Listed below are the longitudinal speed of sound, lattice parameter a, elastic constant C44 and elastic constant C12 of 10 crystals with the zinc-blende structure, each of them calculated at the PET-MAD-S 1.6+D3(BJ) level with UPET 0.3.1.

```
crystal,longitudinal speed of sound (km/s),a (Å),C44 (GPa),C12 (GPa)
HgTe,2.58,6.536,15,38.4
HgSe,2.84,6.165,19,44.5
HgS,3.06,5.903,17,53.3
CdSe,3.53,6.100,21,44.9
GaSb,4.01,6.103,38,38.4
AlSb,4.53,6.152,35,40.8
InP,4.71,5.875,41,54.4
AlAs,5.74,5.653,53,52.6
GaP,5.94,5.421,66,58.4
AlP,7.85,5.450,64,60.8
```

In most cases, a crystal whose longitudinal speed of sound is higher than that of another also has the higher elastic constant C44 of the two, though some pairs depart from this pattern. An exception can be seen in HgS compared with HgSe, since HgS has a higher longitudinal speed of sound (3.06 km/s as opposed to 2.84 km/s) but a lower elastic constant C44 (17 GPa as opposed to 19 GPa).